# Survey of change in volume per atom and distance to the site's neighbours in oxygen-doped crystals

Each row gives the calculated change in volume per atom and distance to the site's neighbours for one of 19 oxygen-doped crystals. The calculations used PET-MAD-S 1.6, run in UPET 0.3.1.

| crystal | crystal structure | defect | change in volume (%) | mean distance to neighbours (Å) |
|---|---|---|---|---|
| ZrWCS | P-6m2 | O-doped, cell of 32 atoms | -2.378 | 2.56 |
| TiWPC | P-6m2 | O-doped, cell of 32 atoms | -1.655 | 2.40 |
| Ni3P | I-4 | O-doped, cell of 32 atoms | -0.707 | 2.36 |
| TiMo3CN3 | P3m1 | O-doped, cell of 32 atoms | -0.166 | 2.25 |
| V2N | P-31m | O-doped, cell of 27 atoms | 0.027 | 2.01 |
| Cs2WCl6 | Fm-3m | O-doped, cell of 36 atoms | 0.056 | 1.70 |
| Zr3CN2 | P-3m1 | O-doped, cell of 24 atoms | 0.114 | 2.38 |
| NbW2CN2 | P-6m2 | O-doped, cell of 24 atoms | 0.131 | 2.24 |
| Sc3GaN4 | R-3m | O-doped, cell of 32 atoms | 0.146 | 2.25 |
| Nb2AsC | P6_3/mmc | O-doped, cell of 32 atoms | 0.239 | 2.33 |
| W3MoN4 | P-6m2 | O-doped, cell of 24 atoms | 0.280 | 2.25 |
| NbMoCN | P3m1 | O-doped, cell of 32 atoms | 0.349 | 2.30 |
| Y2PCl3 | P4/mmm | O-doped, cell of 24 atoms | 0.398 | 2.69 |
| HfNbCN | R3m | O-doped, cell of 28 atoms | 0.427 | 2.37 |
| W4MoN5 | P-6m2 | O-doped, cell of 40 atoms | 0.497 | 2.27 |
| MoN | P6_3/mmc | O-doped, cell of 32 atoms | 0.535 | 2.26 |
| Mo3B | Cmcm | O-doped, cell of 24 atoms | 1.152 | 2.50 |
| NbMoB4 | Pmmm | O-doped, cell of 24 atoms | 1.789 | 1.99 |
| VB2 | P6/mmm | O-doped, cell of 24 atoms | 2.132 | 1.69 |

At the two ends of the range in distance to the site's neighbours stand O-doped Y2PCl3, with 2.69 Å, and O-doped VB2, with 1.69 Å. Sorting by distance to the site's neighbours gives no consistent order in change in volume per atom. O-doped Cs2WCl6 and O-doped VB2 have nearly the same distance to the site's neighbours, 1.70 Å and 1.69 Å, but clearly different changes in volume per atom, 0.056 % and 2.132 %.